### Table of bulk modulus and shear modulus for crystals that contain lead

Calculations with r2SCAN in the unnamed code were carried out for 13 crystals that contain lead, and the resulting bulk modulus and shear modulus are collected below.

| crystal | structure | bulk modulus (GPa) | shear modulus (GPa) |
|---|---|---|---|
| CdPb3Te4 | Pm-3m | 44.09 | 22 |
| Ac2ZnPb | Heusler | 44.56 | 17 |
| CdPbAs2 | I-42d | 48.84 | 21 |
| Cd3PbTe4 | Pm-3m | 49.95 | 24 |
| SnPb3Se4 | Cmmm | 51.68 | 30 |
| Pb2SeS | P4/mmm | 54.01 | 30 |
| SiPb | NiAs type | 54.19 | 20 |
| Ge2SnPbSe4 | P4/mmm | 55.41 | 37 |
| ThPb3 | Cu3Au type | 63.91 | 19 |
| NbInPb2O6 | Amm2 | 96.24 | 36 |
| RhPb | NiAs type | 124.04 | 41 |
| OsPb | P2_13 | 144.37 | 45 |
| Sr2HfPbO6 | Fm-3m | 153.12 | 81 |

On the whole, the bulk modulus is higher where the shear modulus is higher, although the tendency is not strict. The tendency does not hold for Cd3PbTe4 compared with ThPb3. With shear modulus values of 24 GPa and 19 GPa, their bulk moduli are 49.95 GPa and 63.91 GPa, so the bulk modulus of Cd3PbTe4 is lower. Another exception is given by CdPb3Te4 and SiPb. Although CdPb3Te4 has a higher shear modulus than SiPb, 22 GPa versus 20 GPa, a bulk modulus of 44.09 GPa is computed for it, which is lower than the 54.19 GPa of SiPb. For Sr2HfPbO6, a shear modulus of 81 GPa is obtained, the highest in the table. The lowest, 17 GPa, is obtained for Ac2ZnPb.